Volume per atom and density of crystals that contain sulfur, calculated values

Using LDA in VASP, we calculated the volume per atom and density of 8 crystals that contain sulfur, which the table below summarizes. No calculation enters the mean atomic mass, which is fixed by the chemical formula.

```
crystal    structure  volume per atom (Å³)  mean atomic mass (u)  density (g/cm³)
Li7TaS6           R3                  16.2                    30              3.1
ZrHf3S8         C2/m                  20.9                    74              5.8
PtWS4          P-6m2                  17.8                    85              7.9
RbLaS2          R-3m                  28.8                    72              4.2
K2PtSeS         Pmmn                  23.9                    77              5.3
GeSnTe2S2         Pm                  24.3                    85              5.8
CoSb6S2        P-62m                  22.0                    95              7.2
In2TeS          Fmmm                  26.8                    97              6.0
```

The density mostly increases together with the mean atomic mass. Compared with PtWS4, In2TeS has a higher mean atomic mass (97 u against 85 u) but a lower density (6.0 g/cm³ against 7.9 g/cm³), contrary to the trend.

Although the atoms of In2TeS are heavier on average, its volume per atom of 26.8 Å³, compared with 17.8 Å³ for PtWS4, gives it the lower density. The density is highest for PtWS4 (7.9 g/cm³) and lowest for Li7TaS6 (3.1 g/cm³).